## Band gaps across a set of crystals that contain oxygen

Using VASP at the LAK level, we computed the band gaps of 10 crystals that contain oxygen. The table collects these results. The crystal structures had been relaxed with r2SCAN before these calculations. Unlike the other values, the mean atomic mass needs no calculation beyond the formula.

| crystal | structure | mean atomic mass (u) | band gap (eV) |
|---|---|---|---|
| Ti2GeO6 | C2 | 29 | 4.5 |
| Zr3Hf3Si2O16 | F222 | 47 | 4.4 |
| Sr2HfSnO6 | P4/mmm | 57 | 3.8 |
| Hf2SiSnO8 | Pmmm | 53 | 2.9 |
| BaTiO3 | cubic perovskite | 47 | 2.3 |
| ZrSi2GeO8 | Pm | 29 | 2.2 |
| BaSnO3 | cubic perovskite | 61 | 2.0 |
| FeSbO2F2 | C2/c | 41 | 1.2 |
| Sc2InCuO4 | P-6m2 | 42 | 0.0 |
| WGeO4 | P4/mmm | 53 | 0.0 |

Knowing the mean atomic mass of a crystal here tells us little about its band gap. Among the crystals that contain hafnium, 3 in number, the band gap averages 3.7 eV. The other crystals average 1.7 eV.